Density and mean nearest-neighbour distance of crystals of two elements

Using the unnamed code with PBEsol, I calculated the density and mean nearest-neighbour distance of 14 crystals of two elements, as listed below. Unlike the other columns, the mean atomic mass came from the formula alone.

| crystal | density (g/cm³) | mean atomic mass (u) | mean nearest-neighbour distance (Å) |
|---|---|---|---|
| Ca2N (R-3m) | 2.25 | 31.4 | 2.4011 |
| AlP (wurtzite) | 2.35 | 29.0 | 2.3663 |
| YAs (rock salt) | 5.73 | 81.9 | 2.8743 |
| Ni2O3 (R-3c) | 6.28 | 33.1 | 1.9002 |
| GeSb (Pmna) | 6.85 | 97.2 | 2.8370 |
| Zr2Cu (C2/m) | 7.24 | 82.0 | 2.6375 |
| Al3Ir (P6_3/mmc) | 7.43 | 68.3 | 2.5052 |
| FeCo3 (P-6m2) | 9.19 | 58.2 | 2.4383 |
| FeCo5 (P-6m2) | 9.26 | 58.4 | 2.4369 |
| TiRu2 (I4/mcm) | 9.55 | 83.3 | 2.5164 |
| Ru4Mo3 (R-3m) | 11.54 | 98.9 | 2.7091 |
| Ru2Mo (I4/mmm) | 11.74 | 99.4 | 2.6576 |
| WMo5 (P2/m) | 11.93 | 110.6 | 2.7087 |
| PtPb (NiAs type) | 15.25 | 201.1 | 2.7844 |

- The lowest density belonged to Ca2N (2.25 g/cm³) and the highest density to PtPb (15.25 g/cm³).
- Crystals with a higher mean atomic mass mostly had a higher density as well.
- This did not hold for GeSb compared with FeCo5. With a higher mean atomic mass of 97.2 u against 58.4 u, GeSb still had a lower density, 6.85 g/cm³ against 9.26 g/cm³.
- Even with heavier atoms, GeSb ended up less dense than FeCo5, because its volume per atom of 23.56 Å³ was larger than the 10.48 Å³ of FeCo5. Density follows directly from mean atomic mass divided by volume per atom.
- The comparison of YAs with FeCo3 was one more case that did not follow the trend. The mean atomic mass was higher for YAs, at 81.9 u compared with 58.2 u for FeCo3, yet the density of YAs was lower, at 5.73 g/cm³ compared with 9.19 g/cm³.
- Although the atoms of YAs were heavier on average, its density was lower than that of FeCo3. The volume per atom explained this: 23.75 Å³ for YAs compared with 10.51 Å³ for FeCo3. Since density is mass over that volume, the extra room outweighed the heavier atoms.
- Taking only the 3 crystals that contain molybdenum, I got a mean density of 11.74 g/cm³. The others gave a mean of 7.40 g/cm³.